For 11 crystals of three elements, the density, shear modulus and transverse speed of sound were calculated with CHGNet 0.3.0, using the chgnet package. The values are collected below.

```
crystal	density (g/cm³)	shear modulus (GPa)	transverse speed of sound (km/s)
Pb4TeSe3 (Pm-3m)	7.922	3	0.6
PtTeS (F-43m)	7.894	10	1.1
TaVO4 (I-4m2)	6.445	38	2.4
BiAsO4 (Cmcm)	5.931	19	1.8
SnSiO4 (Cmmm)	5.746	85	3.8
Ga2SbAs (P-4m2)	5.224	8	1.3
Mg2NbO3 (P-3m1)	5.169	39	2.7
Cr3NiO6 (R3)	5.109	54	3.3
ZrSO (P2_13)	4.803	14	1.7
AlIn3P4 (P-43m)	4.198	8	1.4
CrMoO6 (P4/mmm)	3.800	73	4.4
```

- The transverse speed of sound and the shear modulus tend to go together. A higher transverse speed of sound usually comes with a higher shear modulus.
- AlIn3P4 and PtTeS go the other way. Although the transverse speed of sound of AlIn3P4 is higher (1.4 km/s versus 1.1 km/s), its shear modulus of 8 GPa is lower than the 10 GPa found for PtTeS.
- Of the crystals in the table, SnSiO4 has the highest shear modulus, 85 GPa, and Pb4TeSe3 the lowest, 3 GPa.